# Volume per atom and bulk modulus across crystals of space group R3m

This entry covers 16 crystals of space group R3m. Their volume per atom and bulk modulus come from SevenNet-l3i5 calculations run in SevenNet.

| crystal | volume per atom (Å³) | bulk modulus (GPa) |
|---|---|---|
| Hf2TiNb2C5 | 11.61 | 259.5 |
| MgGa3InCdO8 | 12.02 | 149.8 |
| Mg3Zn4O7 | 12.35 | 125.3 |
| GaInFeO4 | 12.36 | 132.7 |
| GaCuO2 | 12.39 | 100.9 |
| Y2ScInN4 | 13.57 | 174.8 |
| CdGeN2 | 13.98 | 126.8 |
| Al2Cu2Pt | 14.08 | 149.4 |
| GaB3Sb2P2 | 16.78 | 97.2 |
| Al2AsP | 22.01 | 77.5 |
| Al4SbAs2P | 24.39 | 61.8 |
| Sn4TeS7 | 25.74 | 32.4 |
| GaIn4As5 | 28.50 | 49.6 |
| AlIn3Bi2P2 | 31.17 | 40.4 |
| Ga2In3Sb3As2 | 31.43 | 40.2 |
| Tl3BiSe3 | 32.92 | 10.7 |

Looking at the bulk modulus, Tl3BiSe3 is at the low end of the table with 10.7 GPa and Hf2TiNb2C5 at the high end with 259.5 GPa. Crystals with a higher bulk modulus mostly have a smaller volume per atom. It does not hold for Y2ScInN4 and Mg3Zn4O7. Here the crystal with the higher bulk modulus, Y2ScInN4 (174.8 GPa against 125.3 GPa), is also the one whose volume per atom is larger (13.57 Å³ against 12.35 Å³). On average, the bulk modulus comes to 57.3 GPa for the 4 crystals that contain arsenic and to 116.7 GPa for the remaining ones.